Table of density and lattice parameter a for crystals with the bcc structure

Using VASP with PBE+D4, we computed the density and lattice parameter a of 16 crystals with the bcc structure. The results are listed in the table.

<table>
<tr><th>crystal</th><th>density (g/cm³)</th><th>a (Å)</th></tr>
<tr><td>K</td><td>0.92</td><td>5.207</td></tr>
<tr><td>Ca</td><td>1.64</td><td>4.333</td></tr>
<tr><td>Tm</td><td>8.36</td><td>4.063</td></tr>
<tr><td>Bi</td><td>11.50</td><td>3.922</td></tr>
<tr><td>Sb</td><td>7.70</td><td>3.744</td></tr>
<tr><td>Zr</td><td>6.78</td><td>3.550</td></tr>
<tr><td>Mg</td><td>1.81</td><td>3.544</td></tr>
<tr><td>Hf</td><td>13.53</td><td>3.525</td></tr>
<tr><td>Li</td><td>0.58</td><td>3.417</td></tr>
<tr><td>Nb</td><td>8.63</td><td>3.294</td></tr>
<tr><td>Au</td><td>18.80</td><td>3.265</td></tr>
<tr><td>Ag</td><td>10.46</td><td>3.248</td></tr>
<tr><td>Pt</td><td>21.10</td><td>3.131</td></tr>
<tr><td>S</td><td>3.54</td><td>3.111</td></tr>
<tr><td>Zn</td><td>7.40</td><td>3.085</td></tr>
<tr><td>C</td><td>2.98</td><td>2.375</td></tr>
</table>

The largest lattice parameter a in the table was found for K, at 5.207 Å, while the smallest lattice parameter a was that of C, at 2.375 Å. The density and the lattice parameter a did not appear to be related in any clear way.